# Calculated electron affinity, minimum direct gap and ionisation energy of films with (11-20) faces

This data set lists the electron affinity, minimum direct gap and ionisation energy of 11 films with (11-20) faces, all calculated with LDA in CP2K. The calculations start from crystal structures that had previously been relaxed with PBE.

```
crystal,crystal structure,film,electron affinity (eV),minimum direct gap (eV),ionisation energy (eV)
Si3C(11-20),P3m1,6.8 Å,4.63,0.53,4.79
AlIn2AsP2(11-20),P3m1,6.2 Å,4.82,0.66,5.45
Al2Ga2PN3(11-20),P3m1,8.3 Å,4.15,0.74,4.88
Cd3TeSe2(11-20),P3m1,9.0 Å,4.49,1.21,5.69
Cu3Ag2BrCl4(11-20),R3m,5.9 Å,4.52,1.37,5.81
Al2GaInN4(11-20),P3m1,6.5 Å,4.51,1.39,5.90
In2CS(11-20),R3m,3.8 Å,4.48,1.42,5.44
Ga5As2P3(11-20),R3m,7.9 Å,4.18,1.46,5.30
AlGaPN(11-20),P3m1,5.2 Å,4.35,1.52,5.54
MgZnSe2(11-20),R3m,12.4 Å,4.18,1.83,6.00
AlP(11-20),wurtzite,3.9 Å,3.98,2.38,6.15
```

The minimum direct gap is largest for AlP(11-20), with 2.38 eV, and smallest for Si3C(11-20), with 0.53 eV. Across the table, crystals with a larger electron affinity tend to have a smaller minimum direct gap, although the trend is not strict. One departure from this trend is In2CS(11-20): its electron affinity of 4.48 eV is larger than that of Al2Ga2PN3(11-20) (4.15 eV), yet its minimum direct gap, 1.42 eV, is larger than the 0.74 eV of Al2Ga2PN3(11-20).